# Calculated mean nearest-neighbour distance and formation energy for crystals that contain carbon

For 14 crystals that contain carbon, mean nearest-neighbour distance and formation energy were calculated with rSCAN using VASP 6.6.1. The results are listed below.

```
crystal             mean nearest-neighbour distance (Å)  formation energy (eV/atom)
ZrC (NiAs type)                                   2.398                       -0.50
ZrC (rock salt)                                   2.352                       -1.07
W2GeC (P6_3/mmc)                                  2.268                        0.16
MgSnSeC (R3m)                                     2.252                        0.30
TaWC2 (P4/mmm)                                    2.199                       -0.25
Nb3GeSnC3 (Pmm2)                                  2.159                        0.37
TaCrC2 (R-3m)                                     2.154                       -0.35
NbCrC2 (R-3m)                                     2.152                       -0.25
Mg2Ge2SeC2S (Fmm2)                                2.126                       -0.09
HfSiC2 (R3m)                                      1.963                       -0.16
TiSiC2 (P-4m2)                                    1.939                       -0.18
WSi3C4 (P3m1)                                     1.900                       -0.04
In2CO3 (P6_3/mcm)                                 1.801                       -1.06
SiCO4 (P2_1)                                      1.410                       -1.97
```

Nb3GeSnC3 has the highest formation energy, 0.37 eV/atom, and SiCO4 the lowest, -1.97 eV/atom. Formation energy does not follow mean nearest-neighbour distance in any clear way across this table. Of the crystals, 3 contain germanium. Their formation energy averages 0.15 eV/atom, against -0.50 eV/atom for the remainder.